For 8 films that contain aluminium, ionisation energy, band gap and electron affinity were calculated with PBEsol, using GPAW 26.7.0 with local orbitals. The results are collected below. The crystal structures had been relaxed with PBE before these calculations.

```
crystal,crystal structure,film,ionisation energy (eV),band gap (eV),electron affinity (eV)
Sc2Al5Ga3N10(11-20),–,"8 Å, Sc at the surface",4.4,2.298,2.120
GaAlN2(11-20),–,"8 Å, Ga at the surface",5.8,2.044,3.736
AlGa2As2P(11-20),P3m1,4.0 Å,5.4,1.852,3.583
AlGaInAs3(010),Imm2,8.3 Å,5.0,1.056,3.899
Al5Ga3B2N10(11-20),–,"8 Å, B at the surface",5.4,2.106,3.266
Al2SbAs(11-20),P3m1,6.3 Å,5.0,0.602,4.418
Al2AsP(010),Cm,6.0 Å,5.3,0.280,5.061
Al5Ga3In2N10(11-20),–,"8 Å, In at the surface",5.3,1.254,4.027
```

A larger band gap tends to come with a smaller electron affinity. GaAlN2(11-20) and AlGa2As2P(11-20) go against this. GaAlN2(11-20) has the larger band gap (2.044 eV against 1.852 eV), yet its electron affinity, 3.736 eV, is larger than that of AlGa2As2P(11-20), 3.583 eV.